Density of states near the Fermi level, band gap and formation energy of crystals that contain zinc

For this table I ran VASP 6.6.1 with PBEsol on 11 crystals that contain zinc and took their density of states near the Fermi level, band gap and formation energy from the output. I added the mean atomic mass for comparison, but it comes straight from the formula rather than from the calculations.

| crystal | DOS within 0.2 eV of the Fermi level (states/eV per atom) | mean atomic mass (u) | band gap (eV) | formation energy (eV/atom) |
|---|---|---|---|---|
| Zn2Ni6C (Fm-3m) | 0.20 | 55.0 | 0.0 | -0.219 |
| SrZnOsO4 (I4mm) | 0.44 | 58.2 | 0.0 | -1.404 |
| Zn2AsF (R3m) | 0.04 | 56.2 | 0.0 | -0.656 |
| ZnGeTe2 (I4/mcm) | 0.40 | 98.3 | 0.0 | 0.125 |
| LuZnFeO4 (R3m) | 0.51 | 51.5 | 0.0 | -2.127 |
| MnZnCd2O4 (P3m1) | 0.09 | 51.1 | 0.0 | -1.165 |
| Zn3SnO (Pm-3m) | 0.42 | 66.2 | 0.0 | -0.149 |
| ZnHg2N2 (I4/mmm) | 0.25 | 98.9 | 0.0 | 0.847 |
| Zn4AuPd2Pt (Pmmm) | 0.26 | 108.3 | 0.0 | -0.481 |
| ZnSiP2 (R3m) | 0.14 | 38.9 | 0.0 | -0.193 |
| NaZn (CsCl type) | 0.43 | 44.2 | 0.0 | 0.207 |

ZnHg2N2 comes out on top in formation energy at 0.847 eV/atom, while LuZnFeO4 sits at the bottom with -2.127 eV/atom. There is no pattern I can make out linking mean atomic mass to formation energy for these crystals. Among the 4 crystals that contain oxygen, the mean formation energy is -1.211 eV/atom, compared with -0.053 eV/atom for the remaining ones.

One caveat: calculations of this sort cannot confirm that every crystal here can be made, and some are only known on paper.